For 10 crystals of space group P6_3/mmc, minimum direct gap and formation energy were calculated with PBE using CP2K 2026.2 and are tabulated below.

| crystal | minimum direct gap (eV) | formation energy (eV/atom) |
|---|---|---|
| YAlO3 | 3.990 | -3.25 |
| BaTiO3 | 1.670 | -2.97 |
| BaZrO3 | 2.915 | -2.94 |
| AlAuO2 | 1.884 | -1.87 |
| NaCoO2 | 0.921 | -1.29 |
| CsMnI3 | 2.094 | -1.14 |
| KMnI3 | 1.966 | -1.05 |
| Ba3BiN | 0.598 | -0.84 |
| CoAgO2 | 0.481 | -0.78 |
| Na3P | 0.411 | -0.34 |

Na3P has the highest formation energy (-0.34 eV/atom), YAlO3 the lowest formation energy (-3.25 eV/atom). In most cases a crystal with a larger minimum direct gap has a lower formation energy.

CsMnI3 is an exception: its minimum direct gap is larger than that of BaTiO3 (2.094 eV against 1.670 eV), yet its formation energy is higher (-1.14 eV/atom against -2.97 eV/atom). Averaged over the 6 crystals that contain oxygen, the formation energy is -2.18 eV/atom. Over the others it is -0.84 eV/atom.